### Crystals that contain lutetium, calculated product of resistivity and mean free path, band gap and Poisson's ratio

The table lists the product of resistivity and mean free path, band gap and Poisson's ratio of 8 crystals that contain lutetium, calculated with PBE in VASP 6.6.1. Unlike the other columns, the mean atomic mass comes from the formula alone.

\begin{tabular}{lrrrrr}
\hline
crystal & structure & resistivity × mean free path (×10⁻¹⁶ Ω m²) & band gap (eV) & Poisson's ratio & mean atomic mass (u) \\
\hline
LuTl3 & Cu3Au type & 10.653 & 0.000 & 0.37 & 197.03 \\
LuS & rock salt & 9.587 & 0.000 & 0.32 & 103.52 \\
LuAl3 & Cu3Au type & 12.418 & 0.000 & 0.19 & 63.98 \\
LuGa3 & Cu3Au type & 9.169 & 0.000 & 0.27 & 96.03 \\
LuMg & CsCl type & 10.128 & 0.000 & 0.26 & 99.64 \\
LuHg & CsCl type & 12.144 & 0.000 & 0.32 & 187.78 \\
LuIn3 & Cu3Au type & 11.153 & 0.000 & 0.31 & 129.86 \\
LuAu & CsCl type & 11.677 & 0.000 & 0.32 & 185.97 \\
\hline
\end{tabular}

Of these crystals, LuTl3 has the highest Poisson's ratio, at 0.37, and LuAl3 the lowest Poisson's ratio, at 0.19. As a rule, the Poisson's ratio is higher where the mean atomic mass is higher. Against this, LuMg has a higher mean atomic mass than LuGa3 (99.64 u against 96.03 u) but a lower Poisson's ratio (0.26 against 0.27). The Poisson's ratio rises at every step down the group: LuAl3 0.19, LuGa3 0.27, LuIn3 0.31, LuTl3 0.37.